Calculated values: density and volume per atom of crystals of space group R3m that contain tin

We calculated the density and volume per atom of 13 crystals of space group R3m that contain tin with PBEsol in CP2K. The table collects the results. The mean atomic mass follows from the formula and is not a calculated result.

```
crystal       mean atomic mass (u)  density (g/cm³)  volume per atom (Å³)
Sn2Pb3Te4Se                 144.84             7.35                 32.74
Cs2Rb2Au7Sn2                157.92             8.47                 30.95
GeSn3Te3Se                  111.32             6.05                 30.53
ZrGe5Sn4                     92.92             5.18                 29.77
Cd3Sn2Te4Se                 116.40             6.82                 28.33
SiSn                         73.40             4.37                 27.90
GeSnTeSe                     99.48             6.05                 27.32
Si9GeSn6                     64.85             4.14                 26.01
Ge2SnPb5C2                  132.40             8.49                 25.89
Si3Sn                        50.74             3.52                 23.93
Si4Ge4SnC                    53.36             4.24                 20.92
YVNi2Sn2                     82.44             7.25                 18.88
Si3Sn2Pb2C3                  77.21             6.88                 18.63
```

A higher mean atomic mass mostly goes with a larger volume per atom. Against this tendency, Ge2SnPb5C2 has a higher mean atomic mass than ZrGe5Sn4 (132.40 u and 92.92 u) and still a smaller volume per atom (25.89 Å³ and 29.77 Å³). The volume per atom ranges from 18.63 Å³ for Si3Sn2Pb2C3 to 32.74 Å³ for Sn2Pb3Te4Se. The 3 crystals that contain carbon have a mean volume per atom of 21.81 Å³, the others one of 27.64 Å³.